Minimum direct gap and mean nearest-neighbour distance for a set of crystals of space group C2/m

The following table presents calculated values of the minimum direct gap and mean nearest-neighbour distance for 12 crystals of space group C2/m. The calculations were performed in the unnamed plane-wave code with r2SCAN.

```
crystal        minimum direct gap (eV)  mean nearest-neighbour distance (Å)
Sc2Si2O7                          5.13                                1.708
ZnSiO3                            3.55                                1.758
CaC2                              3.10                                1.688
Y2ScAu3O6                         2.76                                2.076
Mg6Se5S                           2.69                                2.679
Sc3In2N5                          1.90                                2.246
CsCu3S2                           1.00                                2.470
LiAu7O4                           0.72                                1.990
Sn2Te5                            0.70                                2.879
SrCaCd4As4                        0.70                                2.791
Pb5SeS4                           0.69                                2.986
Ba2Na4SrCaBi4                     0.63                                3.231
```

The largest mean nearest-neighbour distance in the table belongs to Ba2Na4SrCaBi4, at 3.231 Å, while the smallest is that of CaC2, at 1.688 Å. A tendency can be observed for the mean nearest-neighbour distance to be smaller in crystals whose minimum direct gap is larger, though not without exceptions. The tendency does not hold for Mg6Se5S and LiAu7O4. The minimum direct gap is 2.69 eV for Mg6Se5S and 0.72 eV for LiAu7O4, but the mean nearest-neighbour distance of Mg6Se5S, 2.679 Å, is larger than the 1.990 Å of LiAu7O4.